This table gathers 15 films with (110) faces and gives the band gap, electron affinity and ionisation energy of each, as LAK predicts them in VASP. A prior relaxation with PBE fixes the crystal structures used here.

```
crystal	crystal structure	film	band gap (eV)	electron affinity (eV)	ionisation energy (eV)
KNaCl2(110)	–	8 Å, K at the surface	5.13	0.856	6.0
NaLiCl2(110)	–	8 Å, Li at the surface	5.26	2.062	7.3
MgO(110)	rock salt	13.5 Å	2.52	2.437	5.0
YScInN3(110)	–	10 Å, Y at the surface	1.18	2.753	3.9
CdTe(110)	zinc blende	4.7 Å	2.23	3.349	5.6
MgSe(110)	rock salt	11.7 Å	1.86	3.473	5.3
SnS(110)	Pnma	7.6 Å	1.38	3.896	5.3
AlSb(110)	zinc blende	13.2 Å	1.09	3.935	5.0
CdSe(110)	zinc blende	6.6 Å	1.93	4.059	6.0
PbS(110)	rock salt	10.6 Å	0.43	4.098	4.5
GaN(110)	–	8 Å, Ga at the surface	1.88	4.131	6.0
AlAs(110)	zinc blende	10.1 Å	1.40	4.270	5.7
NbNO(110)	I4_1md	7.0 Å	2.22	4.353	6.6
GaP(110)	zinc blende	5.8 Å	0.98	4.801	5.8
HgSe(110)	zinc blende	20.0 Å	0.23	5.308	5.5
```

The largest band gap belongs to NaLiCl2(110) (5.26 eV) and the smallest to HgSe(110) (0.23 eV). The table shows an opposing tendency: a larger band gap usually goes with a smaller electron affinity. With a band gap of 2.22 eV, NbNO(110) outranks YScInN3(110) at 1.18 eV. Its electron affinity, however, comes out larger: 4.353 eV for NbNO(110) against 2.753 eV for YScInN3(110).